We calculated the maximum atomic spin moments for 8 crystals of three elements with MS-B86bl in VASP 6.6.1, and the results are listed below. The mean atomic mass is worked out from the formula, not from the calculations.

| crystal | mean atomic mass (u) | max. spin moment of an atom (μB) |
|---|---|---|
| FeSiGe (I4/mmm) | 52.2 | 0.15 |
| Cu6SiO8 (F-43m) | 35.8 | 0.59 |
| BaRuO3 (cubic perovskite) | 57.3 | 1.37 |
| Pr2SeO2 (P-3m1) | 78.6 | 1.89 |
| Pr2TeO2 (P-3m1) | 88.3 | 1.92 |
| MnCo2Pb (Heusler) | 95.0 | 3.50 |
| GdMg2Ni9 (R-3m) | 61.2 | 6.83 |
| GdMg2Pt9 (R-3m) | 163.5 | 6.84 |

The largest maximum atomic spin moment belongs to GdMg2Pt9 (6.84 μB), and the smallest to FeSiGe (0.15 μB). There is a tendency here: a higher mean atomic mass usually goes along with a larger maximum atomic spin moment. Pr2TeO2 and GdMg2Ni9 go against this. With 88.3 u, Pr2TeO2 has the higher mean atomic mass (for GdMg2Ni9 it is 61.2 u), but the maximum atomic spin moment of Pr2TeO2, 1.92 μB, is smaller than that of GdMg2Ni9, 6.83 μB.